My calculations with WC in FLEUR gave the density of states near the Fermi level and Fermi velocity of the 16 crystals of two elements shown in the table. The crystal structures used here had already been relaxed with PBEsol. The mean atomic mass follows from the formula of each crystal and was not obtained from the calculations.

\begin{tabular}{lrrr}
\hline
crystal & DOS within 0.2 eV of the Fermi level (states/eV per atom) & mean Fermi velocity (×10⁵ m/s) & mean atomic mass (u) \\
\hline
CoPd (R-3m) & 1.1 & 3.52 & 82.7 \\
NiW2 (fluorite) & 1.2 & 3.94 & 142.1 \\
TaAl3 (P4/mmm) & 0.4 & 5.90 & 65.5 \\
CuIr (P3m1) & 0.8 & 4.12 & 127.9 \\
TiRh3 (Cu3Au type) & 0.9 & 4.08 & 89.1 \\
Cr3Si (Fm-3m) & 0.8 & 2.98 & 46.0 \\
NbAl (I4\_1/amd) & 0.5 & 4.34 & 59.9 \\
Fe3Sn (Cu3Au type) & 0.9 & 2.41 & 71.6 \\
TaW2 (I4/mmm) & 0.4 & 8.40 & 182.9 \\
RhMo (R-3m) & 0.9 & 6.07 & 99.4 \\
NiAg (P3m1) & 1.1 & 2.52 & 83.3 \\
SrBi (Cmcm) & 0.7 & 3.98 & 148.3 \\
PrPt3 (Cu3Au type) & 2.0 & 1.15 & 181.5 \\
AlAg3 (Cu3Au type) & 0.3 & 12.05 & 87.6 \\
SiGe (NiAs type) & 0.4 & 11.20 & 50.4 \\
NiSb (zinc blende) & 0.8 & 6.98 & 90.2 \\
\hline
\end{tabular}

Crystals with a higher Fermi velocity mostly have a lower density of states near the Fermi level, though this is a tendency and not a strict rule. I noticed at least one case that does not fit. With 6.07 ×10⁵ m/s, the Fermi velocity of RhMo is higher than the 3.98 ×10⁵ m/s of SrBi, but the density of states near the Fermi level of RhMo is higher, at 0.9 states/eV per atom against 0.7 states/eV per atom. For the 3 crystals that contain aluminium, I got a mean Fermi velocity of 7.43 ×10⁵ m/s, compared with 4.72 ×10⁵ m/s for all other crystals in the table. The Fermi velocity ranges from 1.15 ×10⁵ m/s for PrPt3 to 12.05 ×10⁵ m/s for AlAg3.